### Calculated shear modulus, elastic constant C44 and bulk modulus for crystals of space group P6_3/mmc that contain sulfur

Here are the shear modulus, elastic constant C44 and bulk modulus for 9 crystals of space group P6_3/mmc that contain sulfur. All values were calculated with PET-OMAD-S, using UPET.

```
crystal	shear modulus (GPa)	C44 (GPa)	bulk modulus (GPa)
BaTaS3	15.5	5	51.84
BaNbS3	16.4	6	51.36
GaInS3	25.1	38	76.32
AlInS3	30.2	43	82.41
ScInS2	30.7	28	52.82
KNbS2	40.3	44	74.73
Sn2CS	50.7	48	91.43
LiNbS2	53.2	47	80.42
Hf2SN2	76.0	77	174.97
```

On the whole, the bulk modulus tends to be higher where the elastic constant C44 is higher. Compare BaNbS3 and BaTaS3: the elastic constant C44 is higher for BaNbS3 (6 GPa, against 5 GPa), but the bulk modulus is lower (51.36 GPa, against 51.84 GPa).